Listed here are the surface energy, mean nearest-neighbour distance, work function and band gap of 8 films with (001) faces. All values were obtained from r2SCAN+rVV10 calculations run in the unnamed code.

| crystal | crystal structure | film | surface energy (J/m²) | mean nearest-neighbour distance (Å) | work function (eV) | band gap (eV) |
|---|---|---|---|---|---|---|
| SbO2(001) | C2/c | 3.9 Å | 1.21 | 1.9196 | 6.247 | 0.0 |
| NiPdSiGe(001) | P2_1/m | 18.0 Å | 1.62 | 2.3438 | 4.687 | 0.0 |
| Cu(001) | fcc | 8.9 Å | 2.05 | 2.4874 | 4.556 | 0.0 |
| Ga4Ni3(001) | C2/m | 13.7 Å | 1.50 | 2.3729 | 4.513 | 0.0 |
| NiSn(001) | Pnma | 8.7 Å | 1.42 | 2.5173 | 4.386 | 0.0 |
| ZrAg(001) | P4/nmm | 13.1 Å | 2.68 | 2.8794 | 4.136 | 0.0 |
| YP5(001) | P2_1/m | 10.3 Å | 1.73 | 2.2829 | 3.993 | 0.0 |
| ZrRuP(001) | Pnma | 14.6 Å | 2.74 | 2.4863 | 3.482 | 0.0 |

Of all entries, ZrRuP(001) has the highest surface energy, at 2.74 J/m², while SbO2(001) has the lowest surface energy, at 1.21 J/m². Where a crystal has a higher surface energy than another, its work function is in most cases smaller. A counterexample is given by NiPdSiGe(001) and NiSn(001). Although NiPdSiGe(001) has the higher surface energy (1.62 J/m² against 1.42 J/m²), a larger work function is obtained for it (4.687 eV against 4.386 eV). Of the crystals listed, 3 contain nickel. Their mean surface energy is 1.51 J/m², against 2.08 J/m² for the remainder.